The table below lists the elastic constant C12 and elastic constant C13 of 12 crystals of four elements, calculated with PET-OMat-S in UPET 0.3.1. The column with the mean atomic mass is derived from the formula and not from any calculation.

| crystal | C12 (GPa) | C13 (GPa) | mean atomic mass (u) |
|---|---|---|---|
| Sr2AgAuSb2 (P-6m2) | 44 | 22.7 | 120.6 |
| Mg3HgTe3S (P3m1) | 30 | 26.2 | 86.0 |
| Zn3Cd2Te2S3 (R3m) | 35 | 32.2 | 77.2 |
| Mg2Zn5CdSe8 (R3m) | 37 | 30.8 | 70.0 |
| TiAlWC (P-3m1) | 70 | 102.7 | 67.7 |
| TaWSi2C4 (P3m1) | 134 | 120.2 | 58.6 |
| Li2Cd2AsN (R3m) | 89 | 35.4 | 54.6 |
| Si4SnPbC4 (P3m1) | 62 | 34.6 | 48.6 |
| Ti2AlNi2P (R3m) | 90 | 84.8 | 45.2 |
| ZrTiCr2N4 (P4/mmm) | 129 | 83.1 | 37.4 |
| Mg4CdCoO6 (P-3m1) | 85 | 74.4 | 30.4 |
| LiTiC2O6 (R32) | 43 | 22.4 | 17.5 |

The elastic constant C13 and the elastic constant C12 tend to rise together: where the elastic constant C13 is higher, the elastic constant C12 is mostly higher too. Zn3Cd2Te2S3 and Sr2AgAuSb2 run against this tendency. Zn3Cd2Te2S3 has the higher elastic constant C13 of the two (32.2 GPa and 22.7 GPa), while its elastic constant C12 is lower (35 GPa and 44 GPa). Likewise, Mg3HgTe3S has a higher elastic constant C13 than LiTiC2O6 (26.2 GPa versus 22.4 GPa), while its elastic constant C12 is lower, at 30 GPa against 43 GPa.

Calculations of this kind do not show whether all of these crystals can be made, and some of them exist only on paper.